Crystals of space group Amm2: calculated formation energy and Debye temperature

What follows is a table of 15 crystals of space group Amm2 with their formation energy and Debye temperature. None of the values is measured. All were calculated at the MACE-MPA-0 level using MACE.

| crystal | formation energy (eV/atom) | elastic Debye temperature (K) |
|---|---|---|
| La2Ag3Pt3 | −0.5679 | 167 |
| Al2In4B2Sb3As5 | −0.0048 | 220 |
| GaIn3SbP3 | −0.2174 | 262 |
| Ni2Cu3AgSn2 | −0.0149 | 274 |
| Mg2ZnCdSeS3 | −1.0108 | 275 |
| Al3GaSb2As2 | −0.2793 | 287 |
| Y2Re4SiGeC2 | −0.4204 | 300 |
| Ga12CoIr3 | −0.3462 | 308 |
| Sr3CaZn2N4 | −0.6268 | 347 |
| Ni3Pd2PtSi3 | −0.6269 | 359 |
| Zr3Ta3Mo2Si4 | −0.5656 | 415 |
| Sr2HfTiO6 | −3.4025 | 498 |
| TaV2CN2 | −0.7140 | 587 |
| ScNb2VB4 | −0.6792 | 726 |
| Ti4V4CN7 | −1.3380 | 784 |

No crystal in the table exceeds Al2In4B2Sb3As5 in formation energy, which reaches −0.0048 eV/atom there, and none falls below Sr2HfTiO6, at −3.4025 eV/atom. As a rule, though not a strict one, the crystals with a higher formation energy are those with a lower Debye temperature. The tendency does not always hold. For Zr3Ta3Mo2Si4 the formation energy is −0.5656 eV/atom, for Mg2ZnCdSeS3 it is −1.0108 eV/atom. The Debye temperature of Zr3Ta3Mo2Si4 is 415 K, which is higher than the 275 K of Mg2ZnCdSeS3. We see the same kind of departure with Al3GaSb2As2 and La2Ag3Pt3. Here the formation energy is higher for Al3GaSb2As2 (−0.2793 eV/atom) than for La2Ag3Pt3 (−0.5679 eV/atom), and still the Debye temperature of Al3GaSb2As2 is higher, at 287 K as opposed to 167 K for La2Ag3Pt3. A close match in formation energy does not guarantee one in Debye temperature. La2Ag3Pt3 and Zr3Ta3Mo2Si4, at −0.5679 eV/atom and −0.5656 eV/atom, have Debye temperatures of 167 K and 415 K.